**Results for crystals that contain sulfur: volume per atom and density**

UPET calculations at the PET-OMat-S level provide the volume per atom and density listed here for 13 crystals that contain sulfur. Mean atomic masses in the table follow from the formulas and are not results of the calculations.

| crystal | structure | volume per atom (Å³) | density (g/cm³) | mean atomic mass (u) |
|---|---|---|---|---|
| Cs2S | antifluorite | 46.47 | 3.548 | 99.29 |
| InAgSeS | Cc | 26.99 | 5.133 | 83.43 |
| Zn2Cd2TeS3 | Pmm2 | 25.29 | 4.756 | 72.42 |
| ZnHg3S4 | P-43m | 25.11 | 6.576 | 99.42 |
| CuBiS2 | R3m | 23.92 | 5.843 | 84.16 |
| Zn4CdTeS4 | R3m | 22.85 | 4.576 | 62.98 |
| Zn6TeS5 | P3m1 | 21.63 | 4.351 | 56.68 |
| CdS | rock salt | 20.85 | 5.753 | 72.23 |
| Lu2S3 | Pnma | 20.35 | 7.281 | 89.22 |
| Cr2HgS4 | spinel | 19.74 | 5.202 | 61.83 |
| Cu3PS3 | R3c | 17.71 | 4.258 | 45.40 |
| Nb2GaCoS2 | Pm | 15.61 | 6.711 | 63.10 |
| CdSO4 | Cmcm | 13.87 | 4.160 | 34.74 |

- The table shows a tendency for a higher mean atomic mass to go along with a larger volume per atom.
- Not every pair follows this. For Lu2S3, the mean atomic mass is higher than for Zn2Cd2TeS3 (89.22 u against 72.42 u), but the volume per atom is smaller (20.35 Å³ against 25.29 Å³).
- For Cs2S, mean atomic mass is 99.29 u and volume per atom is 46.47 Å³. For ZnHg3S4, mean atomic mass is nearly the same at 99.42 u, while volume per atom is clearly different at 25.11 Å³.
- With 46.47 Å³, Cs2S has the largest volume per atom listed, while CdSO4 has the smallest at 13.87 Å³.

Calculations of this kind do not show whether all of these crystals can be made, and some of them exist only on paper.